**Maximum gap near the Fermi level and defect formation energy across point defects in crystals that contain silicon**

The table below lists the maximum gap near the Fermi level and defect formation energy of 8 point defects in crystals that contain silicon, calculated with PBE in VASP.

```
crystal   crystal structure                                              defect  max. gap near the Fermi level (eV)  defect formation energy (eV)
Si2CN4                 Aea2                        Si vacancy, cell of 27 atoms                                 3.7                         11.45
ZnSiO3                  R-3                 Zn-on-Si antisite, cell of 40 atoms                                 3.1                          7.20
In2Si2O7               C2/m                        Si vacancy, cell of 32 atoms                                 1.4                         14.94
Ti5SiN8                 I-4                   Li interstitial, cell of 29 atoms                                 1.0                          0.09
Ge2SiN4                 R3m          Si vacancy (6-fold site), cell of 27 atoms                                 1.0                          9.29
SiGe                     Cm   Si-on-Ge antisite (site 3 of 5), cell of 30 atoms                                 0.7                         -0.04
Si2Ge                    Pm          Si vacancy (site 6 of 8), cell of 23 atoms                                 0.4                          2.53
Si3Ge5                   Cm  Si-on-Ge antisite (site 7 of 10), cell of 32 atoms                                 0.3                          0.04
```

We can see a general tendency here: where the defect formation energy is higher, the maximum gap near the Fermi level is mostly larger as well. The Si vacancy in In2Si2O7 is one case that doesn't fit. Its defect formation energy of 14.94 eV is higher than the 11.45 eV of the Si vacancy in Si2CN4. Its maximum gap near the Fermi level of 1.4 eV is smaller than the 3.7 eV of the Si vacancy in Si2CN4. If we separate out the 4 crystals that contain germanium, their mean maximum gap near the Fermi level comes to 0.6 eV, compared with 2.3 eV for the others.